# Calculated values of distance to the site's neighbours and maximum gap near the Fermi level for point defects in crystals that contain aluminium

The table lists the distance to the site's neighbours and maximum gap near the Fermi level of 13 point defects in crystals that contain aluminium, calculated with LDA in VASP.

```
crystal	crystal structure	defect	mean distance to neighbours (Å)	max. gap near the Fermi level (eV)
Sc2AlN3	Cmcm	Ga-doped, cell of 24 atoms	2.183	0.30
ScAl5N6	R3	Sn-doped, cell of 48 atoms	2.138	3.23
AlAs	wurtzite	5.56% Pb	2.724	0.59
AlSb	wurtzite	Sn-doped, +2.25% biaxial strain in the (0001) plane, cell of 36 atoms	2.644	0.50
Al3Ga2Sb5	R3m	Sn-doped, cell of 30 atoms	2.603	0.28
AlGaSbAs	P3m1	Ge-doped, −2% biaxial strain in the (0001) plane, cell of 36 atoms	2.398	0.28
Al3InN4	Pm-3m	6.25% C	2.088	2.25
Sc3AlIn2N6	C2/m	16.7% C	2.236	1.07
Al2InN3	Cmc2_1	Zn-doped, cell of 24 atoms	2.006	1.93
Al3As2P	P3m1	Be-doped, cell of 36 atoms	2.249	0.95
ScZnAlO4	R3m	In-doped, cell of 28 atoms	2.158	2.80
Al2SbAs	R3m	Si-doped, +1.5% biaxial strain in the (0001) plane, cell of 28 atoms	2.526	0.52
GaAlSb2	R3m	Zn-doped, cell of 28 atoms	2.589	0.43
```

The distance to the site's neighbours mostly fell as the maximum gap near the Fermi level rose across the table. An exception appeared between AlAs with 5.56% Pb and Ge-doped AlGaSbAs. The maximum gap near the Fermi level was 0.59 eV for AlAs with 5.56% Pb and 0.28 eV for Ge-doped AlGaSbAs, but the distance to the site's neighbours was 2.724 Å and 2.398 Å, so the distance to the site's neighbours of AlAs with 5.56% Pb was larger. Averaged over the 5 crystals that contain antimony, the maximum gap near the Fermi level was 0.40 eV, against 1.64 eV for the rest.